Density of states near the Fermi level and work function of films that contain silicon

Calculations with vdW-DF2 in SIESTA 5.4.2 give the density of states near the Fermi level and work function shown here. The set holds 15 films that contain silicon. The geometry was not relaxed here. That step used PBEsol beforehand.

```
crystal,crystal structure,film,DOS within 0.2 eV of the Fermi level (states/eV per atom),work function (eV)
Ti3Si2C(100),–,"10 Å, C at the surface",0.51,2.811
Ti3AlSi2(100),–,"10 Å, Al at the surface",0.71,3.179
Ti3VSi2(100),–,"10 Å, V at the surface",0.92,3.295
TiNbSi2(010),Immm,6.7 Å,0.76,3.741
TiSiGe(001),C2/c,8.6 Å,0.80,3.763
TiTa2Si6(001),C222,19.7 Å,0.50,4.046
TaSi2(0001),P6_422,10.9 Å,0.73,4.164
TiWSi4(110),F222,4.0 Å,0.60,4.175
ZrCo2Si2(100),I4/mmm,7.4 Å,1.01,4.371
NiSi(110),Pnma,7.0 Å,0.39,4.604
MnCo2Si(110),Heusler,7.9 Å,0.67,4.679
CoNiSi2(001),P2_1,8.9 Å,0.49,4.713
NiPdSi2(010),Pmn2_1,16.1 Å,0.39,4.798
NiSi2(110),fluorite,9.5 Å,0.31,4.798
NiPtSi2(110),P4mm,6.9 Å,0.28,4.932
```

Crystals with a higher density of states near the Fermi level mostly have a smaller work function. The trend is not strict. Take ZrCo2Si2(100) and Ti3Si2C(100). ZrCo2Si2(100) has the higher density of states near the Fermi level, 1.01 states/eV per atom against 0.51 states/eV per atom. But its work function is larger, 4.371 eV against 2.811 eV. The highest density of states near the Fermi level belongs to ZrCo2Si2(100) (1.01 states/eV per atom). The lowest density of states near the Fermi level belongs to NiPtSi2(110) (0.28 states/eV per atom).